## Crystals of three elements: minimum direct gaps

For 8 crystals of three elements, the minimum direct gaps were calculated with HSEsol using VASP 6.6.1. The results are given in the table. The structures used in these calculations had previously been relaxed with PBEsol. The mean atomic mass is not a calculated result but follows directly from the chemical formula.

```
crystal    structure  minimum direct gap (eV)  mean atomic mass (u)
Al4SbAs3         R3m                     1.50                    57
ZnSnSb2        I-42d                     0.50                   107
Ga3In2Sb5      I-4m2                     0.53                   105
HfTiO4            C2                     4.31                    48
LiTaO3          Cmcm                     5.27                    47
ZrGeO4       P-42_1m                     4.25                    38
MgZn3O4           Cm                     2.94                    36
Ga3AsP2        I-4m2                     2.13                    58
```

Crystals with a higher mean atomic mass tend to have a smaller minimum direct gap, although not without exception. HfTiO4 and MgZn3O4 do not follow this trend. HfTiO4 has the higher mean atomic mass (48 u against 36 u), but its minimum direct gap is larger (4.31 eV against 2.94 eV). Grouping the table by whether the crystals contain oxygen gives a mean minimum direct gap of 4.19 eV for those 4 crystals and 1.17 eV for the others.